**Crystals that contain nitrogen and their minimum optical phonon frequency and Young's modulus**

I ran 15 crystals that contain nitrogen through SevenNet at the SevenNet-l3i5 level. The table gives their minimum optical phonon frequency and Young's modulus.

```
crystal    structure  min. optical phonon at Γ (cm⁻¹)  Young's modulus (GPa)
HfNbN2         P-6m2                            117.4                  333.7
Zr2HfTiN4       Pmm2                            119.6                  325.8
Zr2NbCN2        I4mm                            119.5                  318.2
YSc2N3        I4/mmm                            166.4                  296.7
Al5GaN6         P31m                            200.6                  279.7
ZrTaN2           P-6                            110.7                  277.6
Sc5In2N7        C2/m                            116.0                  275.6
Y6AlN7          C2/m                           -310.5                  235.8
Ti4Cr3N7        C2/m                             75.5                  225.9
Ta2CrN3         Immm                             46.8                  171.4
Ge2SnN4       P2_1/m                             75.4                  136.3
Y2ScAl2N5        R3m                             40.0                  114.7
Hf2GeN4       P2_1/m                             75.2                  109.5
Sn3N4         P6_3/m                             57.1                   96.9
Y6Al2N         Fm-3m                            -56.0                   52.9
```

Y6AlN7 has the lowest minimum optical phonon frequency here, -310.5 cm⁻¹. At the other end is Al5GaN6, with 200.6 cm⁻¹. Crystals with a higher minimum optical phonon frequency mostly have a higher Young's modulus as well. It's a tendency, not a rule. The trend breaks for Hf2GeN4 and Y6AlN7. Their minimum optical phonon frequencies are 75.2 cm⁻¹ and -310.5 cm⁻¹, their Young's moduli 109.5 GPa and 235.8 GPa. So Hf2GeN4 has the higher minimum optical phonon frequency but a lower Young's modulus. A similar minimum optical phonon frequency doesn't mean a similar Young's modulus. Ti4Cr3N7 has 75.5 cm⁻¹ and Hf2GeN4 has 75.2 cm⁻¹, yet their Young's moduli are 225.9 GPa and 109.5 GPa. A minus sign in the phonon table marks an imaginary frequency. Where you see one, the structure is not stable as given.